The table below gives the bulk modulus and mean nearest-neighbour distance for 16 crystals that contain titanium. All numbers come from PET-MAD-S 1.6 calculations run in UPET.

```
crystal	structure	bulk modulus (GPa)	mean nearest-neighbour distance (Å)
Ti2ZnSi	Pmmm	122.7	2.731
HfTiGe2	P2_1/m	119.2	2.630
TiAl4Cu	I4/mmm	75.1	2.624
ScTi4TaGa8	C2/m	107.8	2.617
TiAg4Se4	I-42m	43.6	2.544
Ti3W2Si3	P6_3/mcm	182.8	2.540
Ti3Al4Mo3	Amm2	149.6	2.534
TiMoSi2	Pmc2_1	181.4	2.453
Ti3S4	P6_3/m	70.8	2.427
Ti4AlSbC2	P-6m2	138.2	2.321
ScTiN2	R-3m	231.8	2.160
HfTi2CN2	C2/c	237.5	2.148
BaSrTi2O6	Fm-3m	170.8	2.140
Ti2TaNbN4	P2/m	265.3	2.133
TiMoN	I-4m2	237.0	2.050
Hf2TiWO8	C2/m	222.1	1.995
```

The table spans values of the mean nearest-neighbour distance from 1.995 Å to 2.731 Å. The top value is found for Ti2ZnSi. The bottom value is found for Hf2TiWO8. The columns for mean nearest-neighbour distance and bulk modulus show a trend. The bulk modulus mostly decreases as the mean nearest-neighbour distance increases. Comparing Ti2ZnSi and TiAg4Se4 shows an exception. The mean nearest-neighbour distance is larger for Ti2ZnSi (2.731 Å) than for TiAg4Se4 (2.544 Å). The bulk modulus, however, is higher for Ti2ZnSi (122.7 GPa) than for TiAg4Se4 (43.6 GPa). The tendency also fails for Ti3W2Si3 and Ti4AlSbC2. Ti3W2Si3 has a mean nearest-neighbour distance of 2.540 Å, while Ti4AlSbC2 has 2.321 Å. So Ti3W2Si3 has the larger mean nearest-neighbour distance. Its bulk modulus is higher, though, with 182.8 GPa against 138.2 GPa for Ti4AlSbC2. The mean nearest-neighbour distance of TiAg4Se4 (2.544 Å) is almost equal to that of Ti3W2Si3 (2.540 Å). Yet the bulk modulus differs clearly, with 43.6 GPa for TiAg4Se4 and 182.8 GPa for Ti3W2Si3.